### Crystals that contain gallium: elastic constant C33 and mean nearest-neighbour distance

For 10 crystals that contain gallium, the table gives the elastic constant C33 and mean nearest-neighbour distance obtained from MACE-MPA-0 calculations in MACE.

<table>
<tr><th>crystal</th><th>C33 (GPa)</th><th>mean nearest-neighbour distance (Å)</th></tr>
<tr><td>ScAlGa2N4 (R3m)</td><td>449.91</td><td>2.12</td></tr>
<tr><td>YSc2Ga2N5 (R3m)</td><td>353.04</td><td>2.22</td></tr>
<tr><td>GaRh3Ge2 (P6/mmm)</td><td>299.83</td><td>2.55</td></tr>
<tr><td>Al2GaCo2 (P3m1)</td><td>285.34</td><td>2.43</td></tr>
<tr><td>Al2GaInO6 (P-6m2)</td><td>260.80</td><td>1.99</td></tr>
<tr><td>Al2Ga2Fe7 (P-6m2)</td><td>253.64</td><td>2.40</td></tr>
<tr><td>Ga3CuP2S2 (P-4m2)</td><td>93.38</td><td>2.35</td></tr>
<tr><td>Li4GaIn2Bi (R-3m)</td><td>57.66</td><td>2.88</td></tr>
<tr><td>GaBiSbAs (R3m)</td><td>42.47</td><td>2.90</td></tr>
<tr><td>GaCuO2 (P3m1)</td><td>39.26</td><td>1.91</td></tr>
</table>

Of all entries, GaBiSbAs shows the largest mean nearest-neighbour distance and GaCuO2 the smallest, with 2.90 Å and 1.91 Å respectively. Between the mean nearest-neighbour distance and the elastic constant C33, no clear relation can be seen in these results.